We calculated the mean nearest-neighbour distance and formation energy of 7 crystals that contain germanium with r2SCAN, using VASP, and collected the results in the table below.

| crystal | mean nearest-neighbour distance (Å) | formation energy (eV/atom) |
|---|---|---|
| Ti2WSi2Ge4 (C2) | 2.5926 | -0.285 |
| Ti2WMoSi4Ge4 (C2) | 2.5365 | -0.263 |
| Ge5Pb (I-4m2) | 2.5234 | 0.126 |
| Si12Ge3Sn (R3m) | 2.3786 | 0.053 |
| Si3Ge (R3m) | 2.3647 | 0.009 |
| GePb6C5 (P31m) | 2.3352 | 1.244 |
| GeSnC2 (P3m1) | 1.9714 | 0.768 |

On the whole, the mean nearest-neighbour distance goes down as the formation energy goes up: where the formation energy is higher, the mean nearest-neighbour distance is mostly smaller. For Ge5Pb against Si3Ge it works the other way: the higher formation energy belongs to Ge5Pb (0.126 eV/atom against 0.009 eV/atom), but the mean nearest-neighbour distance of Ge5Pb is larger (2.5234 Å against 2.3647 Å). The 4 crystals that contain silicon have a mean formation energy of -0.121 eV/atom, compared with 0.713 eV/atom for the others.